Calculated distance to the site's neighbours and maximum gap near the Fermi level of point defects in crystals that contain platinum

The table below lists the distance to the site's neighbours and maximum gap near the Fermi level of 9 point defects in crystals that contain platinum, as calculated with PBE in VASP 6.6.1.

\begin{tabular}{lrrrr}
\hline
crystal & crystal structure & defect & mean distance to neighbours (Å) & max. gap near the Fermi level (eV) \\
\hline
CsKPtBr3Cl3 & R3m & Na-doped, cell of 36 atoms & 3.81 & 1.567 \\
PtTe2 & – & 25\% In, sheet & 2.95 & 0.516 \\
TlPt2S3 & P-3m1 & Pb-doped, cell of 36 atoms & 2.90 & 0.929 \\
PtSnSe4 & Imma & In-doped, cell of 24 atoms & 2.79 & 0.446 \\
Zr2Pt2SiGe & R3m & Ag-doped, cell of 24 atoms & 2.70 & 1.044 \\
TiPtSi & half-Heusler & 12.5\% Mn & 2.55 & 0.258 \\
Rb2PtS2 & Immm & 25\% Au & 2.54 & 0.708 \\
HfPtSi & half-Heusler & 12.5\% Co & 2.52 & 1.163 \\
Cs4PdPtC4 & P-3m1 & Ag-doped, cell of 40 atoms & 2.03 & 1.267 \\
\hline
\end{tabular}

Among all entries, Na-doped CsKPtBr3Cl3 shows the largest maximum gap near the Fermi level and TiPtSi with 12.5% Mn the smallest maximum gap near the Fermi level, with values of 1.567 eV and 0.258 eV respectively. Within this set of crystals, the maximum gap near the Fermi level does not depend on the distance to the site's neighbours in any evident manner. The comparison of TiPtSi with 12.5% Mn with HfPtSi with 12.5% Co shows that nearly equal distance to the site's neighbours (2.55 Å against 2.52 Å) can come with a clearly different maximum gap near the Fermi level (0.258 eV against 1.163 eV).